**Crystals of space group Cm: mean nearest-neighbour distance, density and formation energy**

For 19 crystals of space group Cm, the mean nearest-neighbour distance, density and formation energy were calculated with PBEsol, using GPAW 26.7.0, and are given in the following table. No calculation enters the mean atomic mass, which is given by the formula of each crystal.

```
crystal       mean nearest-neighbour distance (Å)  mean atomic mass (u)  density (g/cm³)  formation energy (eV/atom)
GeC7                                         1.60                  19.6            4.551                      0.6936
Si4SnC                                       2.12                  40.5            3.461                      0.4298
HfSi5Ge6                                     2.42                  62.9            5.035                      0.1105
Si3GeSn3                                     2.47                  73.3            4.676                      0.0989
Si11Sn                                       2.37                  35.6            2.806                      0.0572
ZnAl                                         2.75                  46.2            5.010                      0.0236
In5Sb2P3                                     2.60                  91.1            5.295                     -0.1357
In6SbAs5                                     2.64                  98.8            5.648                     -0.1767
Ga2In2SbAs3                                  2.54                  89.5            5.539                     -0.1859
Li2AlGa2Sn                                   2.66                  49.8            4.303                     -0.1982
Ge3Sn2Te3Se2                                 2.77                  99.6            6.249                     -0.2060
Ag2HgSnSe3S                                  2.52                 100.5            6.307                     -0.2200
Ga4SbAs3                                     2.48                  78.2            5.326                     -0.2308
Al6Sb2As3P                                   2.46                  55.1            3.748                     -0.3273
Ir3Te2Se4                                    2.50                 127.5           10.377                     -0.3403
HfNbC                                        2.19                  94.5           10.629                     -0.6044
YAl3B2N6                                     1.69                  23.0            3.602                     -0.9229
MgZn2CdO4                                    2.00                  41.4            5.365                     -1.6218
MgGeO3                                       1.84                  29.0            4.424                     -1.9967
```

A larger mean nearest-neighbour distance goes, as a rule, with a higher mean atomic mass. Of ZnAl and HfNbC, it is ZnAl that has the larger mean nearest-neighbour distance (2.75 Å, against 2.19 Å for HfNbC). Its mean atomic mass, however, is lower: 46.2 u against 94.5 u.

The tendency is also violated by Li2AlGa2Sn relative to Ir3Te2Se4. With 2.66 Å, the mean nearest-neighbour distance of Li2AlGa2Sn is larger than the 2.50 Å of Ir3Te2Se4, whereas the mean atomic mass of Li2AlGa2Sn is lower, at 49.8 u against 127.5 u. The mean nearest-neighbour distance ranges from 1.60 Å for GeC7 to 2.77 Å for Ge3Sn2Te3Se2.